**Minimum direct gap, ionisation energy and mean nearest-neighbour distance for films that contain sodium**

Each row is one of 16 films that contain sodium. The columns hold minimum direct gap, ionisation energy and mean nearest-neighbour distance. The values come from PBE calculations run in VASP 6.6.1.

\begin{tabular}{lrrrrr}
\hline
crystal & crystal structure & film & minimum direct gap (eV) & ionisation energy (eV) & mean nearest-neighbour distance (Å) \\
\hline
Na2PtO2(010) & Immm & 4.6 Å & 0.23 & 2.6 & 2.14 \\
Na3P(0001) & P6\_3/mmc & 4.4 Å & 0.45 & 2.6 & 2.89 \\
Na3Sb(0001) & P6\_3/mmc & 4.8 Å & 0.56 & 2.8 & 3.07 \\
KNaTe(001) & Pnma & 9.4 Å & 1.79 & 3.5 & 3.18 \\
NaS(11-20) & P6\_3/mmc & 11.3 Å & 1.25 & 4.2 & 2.48 \\
NaBiO2(001) & C2/c & 7.2 Å & 1.35 & 4.4 & 2.22 \\
NaLuO2(001) & I4\_1/amd & 7.5 Å & 2.85 & 4.4 & 2.20 \\
Na2Te(110) & – & 8 Å, Na at the surface & 2.01 & 4.6 & 3.10 \\
Na2Se(110) & – & 10 Å, Na at the surface & 2.07 & 4.6 & 2.89 \\
Na2LaLuS4(010) & C2/m & 10.1 Å & 2.13 & 4.7 & 2.71 \\
NaYS2(11-20) & R-3m & 4.0 Å & 3.13 & 5.6 & 2.61 \\
NaYbS2(11-20) & R-3m & 3.9 Å & 3.05 & 5.8 & 2.59 \\
Na4SnS4(001) & P-42\_1c & 14.0 Å & 2.03 & 5.9 & 2.60 \\
NaBr(110) & rock salt & 10.6 Å & 3.55 & 5.9 & 2.93 \\
NaAg4Br5(100) & C2/m & 12.0 Å & 0.82 & 6.1 & 2.74 \\
NaLiCl2O8(010) & Amm2 & 10.2 Å & 5.32 & 7.6 & 1.58 \\
\hline
\end{tabular}

A larger minimum direct gap tends to go with a higher ionisation energy. Compare NaLuO2(001) with NaAg4Br5(100). The minimum direct gap of NaLuO2(001), 2.85 eV, is larger than the 0.82 eV of NaAg4Br5(100). The ionisation energy of NaLuO2(001), 4.4 eV, is lower than the 6.1 eV of NaAg4Br5(100). This goes against the tendency.